## Maximum shift of a host atom, defect formation energy and maximum gap near the Fermi level of hydrogen interstitials in crystals that contain oxygen

We calculated the maximum shift of a host atom, defect formation energy and maximum gap near the Fermi level of 7 hydrogen interstitials in crystals that contain oxygen with PBEsol, using VASP. The table collects the results.

<table>
<tr><th>crystal</th><th>crystal structure</th><th>defect</th><th>max. shift of a host atom (Å)</th><th>defect formation energy (eV)</th><th>max. gap near the Fermi level (eV)</th></tr>
<tr><td>ZrO2</td><td>Pca2_1</td><td>H interstitial, cell of 25 atoms</td><td>0.14</td><td>2.104</td><td>3.816</td></tr>
<tr><td>MgZnSn2O6</td><td>R3</td><td>H interstitial, cell of 41 atoms</td><td>0.25</td><td>1.056</td><td>1.813</td></tr>
<tr><td>BaSb2O6</td><td>P-31m</td><td>H interstitial, cell of 28 atoms</td><td>0.32</td><td>1.062</td><td>2.823</td></tr>
<tr><td>BaO2</td><td>I4/mmm</td><td>H interstitial, cell of 25 atoms</td><td>0.42</td><td>-0.042</td><td>2.099</td></tr>
<tr><td>HfSiGeSnO8</td><td>I-4m2</td><td>H interstitial, cell of 25 atoms</td><td>0.48</td><td>1.111</td><td>2.126</td></tr>
<tr><td>Li2SiO3</td><td>Cmc2_1</td><td>H interstitial, cell of 37 atoms</td><td>0.70</td><td>3.563</td><td>4.787</td></tr>
<tr><td>MgO</td><td>wurtzite</td><td>H interstitial, cell of 49 atoms</td><td>0.82</td><td>2.476</td><td>3.264</td></tr>
</table>

The defect formation energy ranges from -0.042 eV for the H interstitial in BaO2 up to 3.563 eV for the H interstitial in Li2SiO3. Crystals with a larger maximum gap near the Fermi level mostly have a higher defect formation energy too. Compare the H interstitial in ZrO2 and the H interstitial in MgO. The maximum gap near the Fermi level of the H interstitial in ZrO2 is larger, 3.816 eV against 3.264 eV, but its defect formation energy is lower: 2.104 eV against 2.476 eV.